The table lists maximum atomic spin moment and gap between filled and empty levels for 6 point defects in crystals that contain silver. All values were calculated with B3LYP in VASP. Geometry: relaxed with r2SCAN before the calculations shown here.

```
crystal	crystal structure	defect	max. spin moment of an atom (μB)	gap between filled and empty levels (eV)
Nb4Ag2O11	R3c	N-doped, cell of 34 atoms	0.349	1.929
AgReO4	I4_1/a	W-doped, cell of 24 atoms	0.156	0.000
Ag2O3	Fdd2	Pd-doped, cell of 30 atoms	0.634	1.769
Cs2AlAgCl6	Fm-3m	Sn-doped, cell of 40 atoms	0.223	0.939
Ga2CuAgSe4	I-4	Pd-doped, cell of 32 atoms	0.579	1.281
BaAg2SnSe4	I222	Ag-on-Sn antisite, cell of 32 atoms	0.155	0.907
```

The largest maximum atomic spin moment in the table belongs to Pd-doped Ag2O3. The smallest belongs to the Ag-on-Sn antisite in BaAg2SnSe4. As a rule, a larger gap between filled and empty levels comes with a larger maximum atomic spin moment. The rule is not strict. N-doped Nb4Ag2O11 and Pd-doped Ag2O3 are one exception. The gap between filled and empty levels of N-doped Nb4Ag2O11 is larger (1.929 eV against 1.769 eV). But its maximum atomic spin moment is smaller (0.349 μB against 0.634 μB).